We calculated the band gap, surface energy, mean nearest-neighbour distance and electron affinity of 8 films that contain lanthanum with HSE06, using the unnamed code, and collect the results here.

```
crystal           crystal structure    film  band gap (eV)  surface energy (J/m²)  mean nearest-neighbour distance (Å)  electron affinity (eV)
LaTaO4(110)                  Cmc2_1   3.8 Å           5.57                  0.726                                1.953                    1.30
La2SeNF(010)                   C2/m   8.1 Å           2.63                  0.772                                2.399                    1.82
LaZnPO(101)                  P4/nmm   7.3 Å           1.99                  0.808                                2.332                    1.29
LaBiTeO2(100)                  I4mm   6.1 Å           0.71                  0.882                                2.437                    4.05
LaNbO4(101)                  I4_1/a  14.6 Å           5.41                  0.923                                1.942                    0.88
LaBiO4(001)                    C2/c   8.3 Å           2.36                  0.957                                2.109                    4.39
LaAs2(001)                   P2_1/c  10.2 Å           0.73                  0.993                                2.668                    3.06
La2MgMnO6(11-20)                R-3   8.2 Å           3.12                  1.196                                1.968                    3.81
```

As a rule, the mean nearest-neighbour distance is smaller where the band gap is larger, with some exceptions. One exception is LaTaO4(110), with a band gap of 5.57 eV and a mean nearest-neighbour distance of 1.953 Å, compared with LaNbO4(101), with a band gap of 5.41 eV and a mean nearest-neighbour distance of 1.942 Å. Its band gap is larger, but its mean nearest-neighbour distance is larger. The band gap is largest for LaTaO4(110), with 5.57 eV, and smallest for LaBiTeO2(100), with 0.71 eV.